This entry lists 7 oxygen vacancies together with their defect formation energy and maximum gap near the Fermi level, which I obtained from PBE calculations in SIESTA 5.4.2.

| crystal | crystal structure | defect | defect formation energy (eV) | max. gap near the Fermi level (eV) |
|---|---|---|---|---|
| ZrHfCd2O6 | R3 | O vacancy (4-fold site), cell of 29 atoms | 3.3 | 1.7 |
| MgZnO2 | Cm | O vacancy (next to 1 Mg and 3 Zn), −2% biaxial strain in the (10-10) plane, cell of 31 atoms | 4.3 | 2.3 |
| Zn4S3O | P-43m | O vacancy, cell of 31 atoms | 4.3 | 2.1 |
| SiGe3O8 | P2 | O vacancy (site 2 of 4), cell of 23 atoms | 3.7 | 1.5 |
| TaNbO5 | P2_1/m | O vacancy (site 3 of 4), cell of 27 atoms | 5.7 | 1.4 |
| Mg2SiO4 | spinel | O vacancy, cell of 55 atoms | 6.2 | 2.9 |
| HfCdO3 | R32 | O vacancy (2-fold site), cell of 29 atoms | 5.2 | 1.0 |

The largest maximum gap near the Fermi level here belongs to the O vacancy in Mg2SiO4, at 2.9 eV. At the other end is the O vacancy in HfCdO3, with 1.0 eV. There is no clear tendency linking the maximum gap near the Fermi level to the defect formation energy among these crystals.